### Calculated volume per atom, formation energy and net spin moment per atom outside the frozen 4f shells for crystals of four elements

This table collects 7 crystals of four elements. Their volume per atom, formation energy and net spin moment per atom outside the frozen 4f shells were calculated with VASP at the PBE level. Unlike the other columns, the mean atomic mass is worked out from the formula alone.

<table>
<tr><th>crystal</th><th>structure</th><th>volume per atom (Å³)</th><th>formation energy (eV/atom)</th><th>net moment per atom, without frozen 4f (μB)</th><th>mean atomic mass (u)</th></tr>
<tr><td>NdTmV4Fe13</td><td>R3m</td><td>13.64</td><td>-0.027</td><td>0.98</td><td>65.42</td></tr>
<tr><td>Er3Mn4Co5Pb6</td><td>Cmmm</td><td>20.48</td><td>0.243</td><td>1.18</td><td>125.52</td></tr>
<tr><td>Ca5Sm2Fe4Sn13</td><td>P4/m</td><td>24.70</td><td>-0.384</td><td>0.29</td><td>94.49</td></tr>
<tr><td>DyMn2CoGe2</td><td>P6/mmm</td><td>15.78</td><td>-0.268</td><td>0.87</td><td>79.43</td></tr>
<tr><td>Ho2Zn9Co6Ge2</td><td>R-3m</td><td>14.82</td><td>-0.187</td><td>0.40</td><td>74.59</td></tr>
<tr><td>Dy4Ni4Ge5As2</td><td>I4/mmm</td><td>17.38</td><td>-0.653</td><td>0.00</td><td>93.18</td></tr>
<tr><td>La5Dy2Ni2Bi</td><td>P4/mbm</td><td>30.17</td><td>-0.305</td><td>0.00</td><td>134.59</td></tr>
</table>

The highest formation energy in this set belongs to Er3Mn4Co5Pb6 (0.243 eV/atom). The lowest belongs to Dy4Ni4Ge5As2 (-0.653 eV/atom). Crystals with a higher formation energy tend to have a larger net spin moment per atom outside the frozen 4f shells as well, though not in every case. The trend does not hold for Ho2Zn9Co6Ge2 and DyMn2CoGe2. Ho2Zn9Co6Ge2 has a higher formation energy than DyMn2CoGe2 (-0.187 eV/atom and -0.268 eV/atom). Its net spin moment per atom outside the frozen 4f shells of 0.40 μB is still smaller than the 0.87 μB of DyMn2CoGe2. Of the crystals in the table, 3 contain dysprosium. Their mean formation energy is -0.409 eV/atom, while the rest average -0.089 eV/atom.